For 7 crystals of space group I4mm that contain oxygen, PBEsol calculations in CP2K yield the band gap and formation energy shown in the table. The calculations do not produce the mean atomic mass. The formula determines it.

```
crystal    band gap (eV)  formation energy (eV/atom)  mean atomic mass (u)
TiPbTeO2             0.0                       −1.61                  82.9
HfRuPb2O6            0.0                       −1.87                  79.0
HfNbPb2O6            0.0                       −2.35                  78.2
RbLaTiO4             2.5                       −2.91                  48.0
KLaTiO4              1.9                       −2.98                  41.4
Sr3NbAlO7            0.2                       −3.00                  41.2
NaLaTiO4             2.2                       −3.01                  39.1
```

Down the group, the band gap rises at some steps and falls at others: NaLaTiO4 2.2 eV, KLaTiO4 1.9 eV, RbLaTiO4 2.5 eV. In general, where the band gap is larger, the mean atomic mass is lower.

Compare RbLaTiO4 and Sr3NbAlO7. The band gap of RbLaTiO4 is larger, 2.5 eV against 0.2 eV, yet its mean atomic mass of 48.0 u is higher than the 41.2 u of Sr3NbAlO7. The 3 crystals that contain lanthanum have a mean band gap of 2.2 eV, the others 0.1 eV.